# Point defects in crystals that contain hafnium: density of states near the Fermi level and substitution energy

This table covers 11 point defects in crystals that contain hafnium. The columns give density of states near the Fermi level and substitution energy, calculated with PBEsol in Quantum ESPRESSO 7.5.

```
crystal	crystal structure	defect	DOS within 0.4 eV of the Fermi level (states/eV per atom)	substitution energy (eV)
Zr3HfN4	R-3m	W-doped, cell of 32 atoms	0.315	3.80
ZrHfTi2N4	I4/mmm	Mo-doped, cell of 32 atoms	0.401	2.89
Hf5C2N3	R-3m	S-doped, cell of 30 atoms	0.238	2.06
HfTiN2	Pmmm	C-doped, +0.5% biaxial strain in the (100) plane, cell of 32 atoms	0.381	1.57
ZrHfTiN3	P3m1	Nb-doped, cell of 24 atoms	0.333	1.26
ZrHfC2	R-3m	Cl-doped, cell of 28 atoms	0.189	-0.04
HfNbCN	R3m	Ta-doped, cell of 28 atoms	0.305	-0.07
ZrHf3N4	Pm-3m	O-doped, cell of 32 atoms	0.295	-0.87
HfTi3N4	R-3m	O-doped, cell of 32 atoms	0.383	-1.30
HfWO4	Cmmm	V-doped, cell of 24 atoms	0.658	-2.31
HfTiC2	P4/mmm	O-doped, cell of 32 atoms	0.199	-4.51
```

The density of states near the Fermi level and the substitution energy show no clear relation in this table. We consider neutral defects only. The reference for exchanged atoms is the pure elements.